### Calculated surface energy and mean nearest-neighbour distance for films that contain zinc

For 17 films that contain zinc, surface energy and mean nearest-neighbour distance were calculated with MACE-MPA-0+D3(BJ) using MACE. The results are given below.

```
crystal             crystal structure    film  surface energy (J/m²)  mean nearest-neighbour distance (Å)
ZnO(110)                  zinc blende   9.7 Å                   1.26                                1.949
MgZnCdO3(11-20)                  P3m1   5.0 Å                   1.20                                1.958
MgZn2O3(010)                     Imm2  19.4 Å                   1.28                                1.959
InGaZnO4(11-20)                   R3m   8.2 Å                   1.31                                1.968
Mg2ZnCdO4(11-20)                 P3m1   8.4 Å                   1.27                                1.974
Mg4ZnO5(100)                     C2/m   8.6 Å                   3.25                                1.988
ZnCdO2(010)                        Cm   8.5 Å                   0.99                                2.009
Mg3ZnO4(010)                     C2/m   6.0 Å                   2.33                                2.014
MgZnO2(11-20)                    R-3m   4.6 Å                   2.25                                2.084
Mg3Zn2O5(110)                  I4/mmm   4.2 Å                   1.09                                2.119
Zn3Cd2Se2S3(11-20)                R3m   6.0 Å                   0.55                                2.367
ZnSe(110)                 zinc blende   4.0 Å                   0.47                                2.394
ZnHg2SeS2(11-20)                 P3m1   4.2 Å                   0.29                                2.419
ZnAl4As4Se(11-20)                 R3m   8.0 Å                   0.82                                2.422
Zn4CdSe5(100)                   I-4m2   8.2 Å                   0.52                                2.444
Zn4CdTeSe4(100)                  Imm2   8.2 Å                   0.46                                2.465
MgZnTe2(11-20)                    R3m   8.8 Å                   0.42                                2.661
```

Mean nearest-neighbour distance and surface energy tend to move in opposite directions in this table. Compare Mg3ZnO4(010) (mean nearest-neighbour distance 2.014 Å, surface energy 2.33 J/m²) with MgZnCdO3(11-20) (mean nearest-neighbour distance 1.958 Å, surface energy 1.20 J/m²). Here the crystal with the larger mean nearest-neighbour distance has the higher surface energy.